We calculated the bulk modulus, elastic constant C11 and elastic constant C44 of 10 crystals that contain titanium with SevenNet-0, using SevenNet, and list them in the table.

| crystal | structure | bulk modulus (GPa) | C11 (GPa) | C44 (GPa) |
|---|---|---|---|---|
| Ti6C5N | P-3m1 | 275.2 | 469.8 | 174.02 |
| TiVCr2C2 | P4mm | 304.3 | 424.2 | 37.23 |
| TiTaW2Mo4 | R-3m | 248.3 | 307.4 | 46.69 |
| BaSrTiNbO6 | P4/mmm | 158.9 | 283.4 | 70.51 |
| BaSrTiNbO6 | F-43m | 157.7 | 270.9 | 77.02 |
| TiTaCo6 | P4/mmm | 197.6 | 240.5 | 93.97 |
| Sr2TiMnO6 | Fm-3m | 130.4 | 232.3 | 85.15 |
| ZrTiZn2O6 | R3 | 92.4 | 211.1 | 36.54 |
| TiNbCu2 | P4mm | 164.2 | 185.4 | 49.45 |
| TiAu8 | I4/mmm | 140.9 | 150.6 | 11.17 |

Crystals with a higher bulk modulus tend to have a higher elastic constant C11 as well. Not every pair fits, however. Compared with BaSrTiNbO6 (P4/mmm), TiTaCo6 has the higher bulk modulus, 197.6 GPa against 158.9 GPa, and still its elastic constant C11 of 240.5 GPa is lower than the 283.4 GPa of BaSrTiNbO6 (P4/mmm). TiNbCu2 and BaSrTiNbO6 (F-43m) also go against the tendency. With 164.2 GPa for TiNbCu2 and 157.7 GPa for BaSrTiNbO6 (F-43m), TiNbCu2 has the higher bulk modulus, and yet its elastic constant C11 of 185.4 GPa is lower than that of BaSrTiNbO6 (F-43m) at 270.9 GPa.

Calculations like these cannot confirm that every one of these crystals is obtainable, and a number of them exist only on paper.